Here are 6 point defects in crystals that contain indium with their outward shift of the neighbours, maximum shift of a host atom and defect formation energy. Every value comes from a SevenNet-0+D3(BJ) calculation run in SevenNet 0.13.0.

```
crystal     crystal structure                                             defect  mean outward shift of neighbours (Å)  max. shift of a host atom (Å)  defect formation energy (eV)
In2AsP                     Pm  As-on-In antisite (site 6 of 6), cell of 24 atoms                                 -0.10                           0.11                           0.9
AlIn3N4                 P-43m                Al-on-In antisite, cell of 32 atoms                                 -0.21                           0.21                          -2.6
Al2Ga4InP7                R3m   In-on-P antisite (site 3 of 7), cell of 42 atoms                                  0.25                           0.25                           2.6
Ga3In2P3S3               Pmm2         Ga vacancy (next to 4 P), cell of 32 atoms                                 -0.31                           0.35                           2.6
AlInO3                    R32                       In vacancy, cell of 39 atoms                                  0.11                           0.48                           7.1
GaIn2N3                  P3m1         Ga vacancy (site 2 of 2), cell of 35 atoms                                  0.44                           0.55                           6.7
```

The Ga vacancy in GaIn2N3 has the largest maximum shift of a host atom in the table, at 0.55 Å, and the As-on-In antisite in In2AsP the smallest, at 0.11 Å. Here maximum shift of a host atom and defect formation energy go hand in hand. Where the maximum shift of a host atom is larger, the defect formation energy is usually higher too.

The trend does not hold for the Al-on-In antisite in AlIn3N4 and the As-on-In antisite in In2AsP. With 0.21 Å against 0.11 Å, the Al-on-In antisite in AlIn3N4 is the one whose maximum shift of a host atom is larger, but its defect formation energy is lower (-2.6 eV against 0.9 eV). Averaged over the 3 crystals that contain phosphorus, the maximum shift of a host atom is 0.24 Å. Averaged over all the others, it is 0.41 Å.